Point defects in crystals that contain barium, with calculated gap between filled and empty levels and maximum shift of a host atom

Calculations with PBE in the unnamed plane-wave code gave the gap between filled and empty levels and maximum shift of a host atom of 15 point defects in crystals that contain barium, which are collected in the table.

```
crystal	crystal structure	defect	gap between filled and empty levels (eV)	max. shift of a host atom (Å)
Ba2ZrSnO6	Fm-3m	Sn-on-Zr antisite, cell of 40 atoms	2.6	0.017
BaS2	C2/c	O interstitial, cell of 25 atoms	1.4	0.405
Ba2TiPbO6	P4mm	Ti interstitial, cell of 31 atoms	1.3	2.890
Ba2TiSnO6	Amm2	Ti interstitial, cell of 31 atoms	0.6	1.939
Ba2MnO3	C2/c	Mn vacancy, cell of 23 atoms	0.4	0.499
BaTi2PbO6	Imm2	O vacancy (site 3 of 3), cell of 29 atoms	0.3	0.140
Ba4Cu2S3O3	Cm	Ba vacancy (site 4 of 4), cell of 35 atoms	0.1	0.592
BaHfS3	cubic perovskite	Hf-on-Ba antisite, cell of 40 atoms	0.0	0.223
Ba2SrTi3O9	Pmm2	Ba vacancy, cell of 29 atoms	0.0	0.125
Ba2TaAlO6	P4/mmm	Ta vacancy, cell of 39 atoms	0.0	0.487
BaSrHf2O6	Cmmm	Sr interstitial, cell of 31 atoms	0.0	1.237
Ba2CaMoO6	I4/m	Mo interstitial, cell of 31 atoms	0.0	0.803
K2BaSi4	Ima2	K vacancy (10-fold site), cell of 27 atoms	0.0	1.565
BaSr2Ti3O9	P-3m1	O vacancy (site 2 of 2), cell of 29 atoms	0.0	0.190
Ba3BAsO3	P6_3/mmc	B-on-As antisite, cell of 32 atoms	0.0	0.154
```

In this table the maximum shift of a host atom and the gap between filled and empty levels show no clear relation. The maximum shift of a host atom ranges from 0.017 Å for the Sn-on-Zr antisite in Ba2ZrSnO6 to 2.890 Å for the Ti interstitial in Ba2TiPbO6.